The table gives calculated Fermi velocity, formation energy and density of states near the Fermi level for 18 crystals of space group R3m that contain nitrogen. The calculations were done in GPAW 26.7.0 at the PBEsol level. We did not need any calculation for the mean atomic mass, because it comes straight from the formula.

| crystal | mean Fermi velocity (×10⁵ m/s) | mean atomic mass (u) | formation energy (eV/atom) | DOS within 0.2 eV of the Fermi level (states/eV per atom) |
|---|---|---|---|---|
| ZrHfCN | 8.5 | 73.9 | −1.5017 | 0.24 |
| HfTaCN | 7.8 | 96.4 | −1.2222 | 0.29 |
| TiTaCN | 6.8 | 63.7 | −1.2095 | 0.33 |
| HfNbCN | 6.8 | 74.4 | −1.2313 | 0.32 |
| ZrTiCN | 6.6 | 41.3 | −1.4149 | 0.30 |
| TiMoCN | 5.3 | 42.5 | −0.8452 | 0.39 |
| Hf2CN | 5.3 | 95.7 | −0.9546 | 0.33 |
| ZrMoCN | 5.1 | 53.3 | −0.8487 | 0.37 |
| BSbN2 | 5.0 | 40.1 | 0.2456 | 0.23 |
| Zr2CN | 4.5 | 52.1 | −0.9413 | 0.39 |
| Ti2CN | 4.0 | 30.4 | −0.8783 | 0.41 |
| WMoN | 4.0 | 97.9 | −0.3144 | 0.55 |
| CdSnAsN | 3.9 | 80.0 | 0.3361 | 0.46 |
| HgSnAsN | 3.6 | 102.1 | 0.4480 | 0.52 |
| AlCuBrN | 3.3 | 46.1 | 0.0308 | 0.39 |
| HfMoSiN | 3.1 | 79.1 | −0.6537 | 0.76 |
| AlCuNCl | 2.5 | 35.0 | −0.0496 | 0.46 |
| CdSnN2 | 1.9 | 64.8 | 0.2887 | 0.16 |

- The formation energy ranges from −1.5017 eV/atom for ZrHfCN up to 0.4480 eV/atom for HgSnAsN.
- When we compare the formation energy with the Fermi velocity, we see that a higher formation energy usually comes with a lower Fermi velocity.
- This does not hold for BSbN2 and HfMoSiN, though: the formation energy of BSbN2 is higher (0.2456 eV/atom compared with −0.6537 eV/atom), yet its Fermi velocity is higher than that of HfMoSiN (5.0 ×10⁵ m/s compared with 3.1 ×10⁵ m/s).
- For the 10 crystals in the table that contain carbon, the mean formation energy comes to −1.1048 eV/atom. For all the others it is 0.0414 eV/atom.
- In Ti2CN −0.8783 eV/atom, Zr2CN −0.9413 eV/atom, Hf2CN −0.9546 eV/atom, only one element is replaced, each time by the one below it in the same group, and the formation energy keeps falling.